Films that contain aluminium and their calculated surface energy, ionisation energy, band gap and mean nearest-neighbour distance

For 13 films that contain aluminium we calculated the surface energy, ionisation energy, band gap and mean nearest-neighbour distance with PBEsol in VASP, and the table collects the results.

```
crystal           crystal structure   film  surface energy (J/m²)  ionisation energy (eV)  band gap (eV)  mean nearest-neighbour distance (Å)
Al2GaN3(100)                 Cmc2_1  9.4 Å                  2.403                    5.89            2.6                               1.8529
AlB3N4(11-20)                  P3m1  5.4 Å                  0.576                    5.54            2.5                               1.4716
AlN(11-20)                 wurtzite  4.7 Å                  2.510                    5.43            2.1                               1.8264
Ga3AlN4(11-20)                 P3m1  7.9 Å                  2.008                    5.80            1.9                               1.8766
AlCuTe2(11-20)                 R-3m  4.0 Å                  0.221                    5.24            1.8                               2.4645
Al3GaS6(010)                     Cm  7.2 Å                  0.555                    5.87            1.5                               2.2329
AlGa2N3(010)                   Immm  4.2 Å                  1.169                    4.65            1.4                               2.0495
AlInCdO4(11-20)                 R3m  6.6 Å                  0.919                    6.14            1.3                               1.9629
YSc2AlInN5(010)                Imm2  9.2 Å                  0.998                    3.89            0.8                               2.1765
ScAlAsP(100)                 Pmn2_1  6.1 Å                  0.764                    4.75            0.8                               2.4114
Al2TeC(11-20)                   R3m  7.3 Å                  0.588                    4.71            0.8                               2.0897
Al3Ga2As3P2(010)                 Cm  5.9 Å                  0.873                    5.38            0.3                               2.3766
AlGa2In2P5(010)                Imm2  6.0 Å                  0.859                    5.20            0.2                               2.3977
```

Roughly speaking, the crystals with the larger band gap are the ones with the smaller mean nearest-neighbour distance, though there are exceptions. Not every pair fits. For AlCuTe2(11-20) the band gap is 1.8 eV and for YSc2AlInN5(010) it is 0.8 eV, so AlCuTe2(11-20) is ahead there. Its mean nearest-neighbour distance, however, is larger: 2.4645 Å for AlCuTe2(11-20), 2.1765 Å for YSc2AlInN5(010).